For 6 crystals that contain sulfur, the table gives the band gap, elastic constant C44 and elastic constant C33, all calculated in the unnamed code at the PBEsol level.

<table>
<tr><th>crystal</th><th>band gap (eV)</th><th>C44 (GPa)</th><th>C33 (GPa)</th></tr>
<tr><td>In2TeS4 (I4/m)</td><td>1.40</td><td>8.1</td><td>84.71</td></tr>
<tr><td>Sc2GeS (R-3m)</td><td>0.00</td><td>77.9</td><td>147.90</td></tr>
<tr><td>Mg6Se5S (P3m1)</td><td>2.61</td><td>14.1</td><td>69.37</td></tr>
<tr><td>Cd3HgTe3S (R3m)</td><td>0.21</td><td>12.5</td><td>63.56</td></tr>
<tr><td>TaMoCS (P3m1)</td><td>0.00</td><td>212.8</td><td>517.26</td></tr>
<tr><td>Na3TaSe3S (R3m)</td><td>2.79</td><td>6.4</td><td>10.82</td></tr>
</table>

Crystals with a higher elastic constant C44 tend to have a smaller band gap. Mg6Se5S and In2TeS4 go against the trend. With 14.1 GPa against 8.1 GPa, Mg6Se5S has the higher elastic constant C44, yet its band gap of 2.61 eV is larger than the 1.40 eV of In2TeS4.

With PBEsol, calculated band gaps usually come out smaller than the measured values.